Results for gallium-doped crystals: change in volume per atom and distance to the site's neighbours

The table below lists change in volume per atom and distance to the site's neighbours for 11 gallium-doped crystals, all calculated with MACE-MPA-0+D3(BJ) in MACE 0.3.16.

```
crystal     crystal structure                      defect  change in volume (%)  mean distance to neighbours (Å)
GeO2                       C2  Ga-doped, cell of 24 atoms                   4.4                            1.838
Mg2SiSnN4                  C2  Ga-doped, cell of 32 atoms                   2.2                            1.948
SiO2                       P1  Ga-doped, cell of 24 atoms                   2.2                            1.838
Si3N4                   I-43d  Ga-doped, cell of 28 atoms                   1.6                            1.895
Si2Ge3SnN8                 Pm  Ga-doped, cell of 42 atoms                   1.4                            1.944
Al2O3                    R-3c  Ga-doped, cell of 40 atoms                   0.9                            1.986
InAlN2                  I-42d  Ga-doped, cell of 40 atoms                   0.6                            1.949
ZnAl2SiO6               P-3m1  Ga-doped, cell of 40 atoms                   0.1                            2.029
BaZrO3       cubic perovskite  Ga-doped, cell of 40 atoms                  -1.5                            2.078
SnC               zinc blende  Ga-doped, cell of 32 atoms                  -1.8                            2.079
MgCdTe2                   R3m  Ga-doped, cell of 28 atoms                  -2.0                            2.678
```

Sorting by distance to the site's neighbours mostly sorts by change in volume per atom in reverse: crystals with a larger distance to the site's neighbours generally show a smaller change in volume per atom. Ga-doped Mg2SiSnN4 and Ga-doped Si3N4 are a case where it does not hold. Ga-doped Mg2SiSnN4 has 1.948 Å for distance to the site's neighbours and Ga-doped Si3N4 has 1.895 Å, yet the change in volume per atom of Ga-doped Mg2SiSnN4 is larger, at 2.2 % against 1.6 %. Ga-doped GeO2 comes out on top for change in volume per atom with 4.4 %, while Ga-doped MgCdTe2 sits at the bottom with -2.0 %.